Below are 9 crystals of four elements with their band gaps, calculated with PBE using PySCF 2.15.1. The structures come from an earlier relaxation with LDA. Unlike the other columns, the mean atomic mass needs no calculation. The formula gives it.

```
crystal              band gap (eV)  mean atomic mass (u)
Ba2ZrSnO6 (Fm-3m)              4.3                 58.06
Ba2HfTiO6 (P4mm)               2.5                 59.70
Si2Ge2SnC (P3m1)               0.0                 55.36
Ba6PtSnO2 (P4/mmm)             0.0                116.98
SrHf2ZnO6 (P4/mmm)             0.4                 60.60
RbCuPb2Cl6 (P4/mmm)            1.0                 77.61
In4Sb2AsP (I-42m)              0.0                101.09
In4Sb2AsP (I-4)                0.0                101.09
LaYAl2O6 (R32)                 4.7                 37.78
```

Ordering the crystals by rising mean atomic mass puts them roughly in order of falling band gap. Compare RbCuPb2Cl6 and Si2Ge2SnC. The mean atomic mass is 77.61 u for RbCuPb2Cl6 and 55.36 u for Si2Ge2SnC, so RbCuPb2Cl6 has the higher mean atomic mass. Still, its band gap of 1.0 eV is larger than the 0.0 eV of Si2Ge2SnC.

The mean atomic mass of Ba2HfTiO6 (59.70 u) is close to that of SrHf2ZnO6 (60.60 u). Their band gap, however, differs clearly, at 2.5 eV against 0.4 eV. In the table, 5 crystals contain oxygen. Their mean band gap is 2.4 eV, compared with 0.2 eV for the rest.

With PBE, band gaps usually come out smaller than in measurements.